Data on films that contain sulfur: mean nearest-neighbour distance and surface energy

Calculations with MACE-MPA-0 in MACE 0.3.16 gave the mean nearest-neighbour distance and surface energy listed here for 10 films that contain sulfur.

```
crystal	crystal structure	film	mean nearest-neighbour distance (Å)	surface energy (J/m²)
RbYS2(11-20)	R-3m	4.1 Å	2.79	0.4
PbS(110)	rock salt	8.3 Å	2.76	0.2
NaNbS2(10-10)	P6_3/mmc	14.8 Å	2.57	0.9
MgS(001)	rock salt	7.8 Å	2.55	0.4
InS(010)	Pnnm	21.4 Å	2.55	0.6
LiInS2(11-20)	R3m	3.8 Å	2.47	0.2
ZnCdHg2S4(010)	Cm	8.2 Å	2.43	0.2
ZrSO(100)	P4/nmm	10.7 Å	2.31	0.7
Zn2BeS3(11-20)	P3m1	3.7 Å	2.15	0.3
La2SO6(001)	C2/c	11.9 Å	1.87	0.9
```

Sorting the crystals by surface energy reveals no clear pattern in the mean nearest-neighbour distance.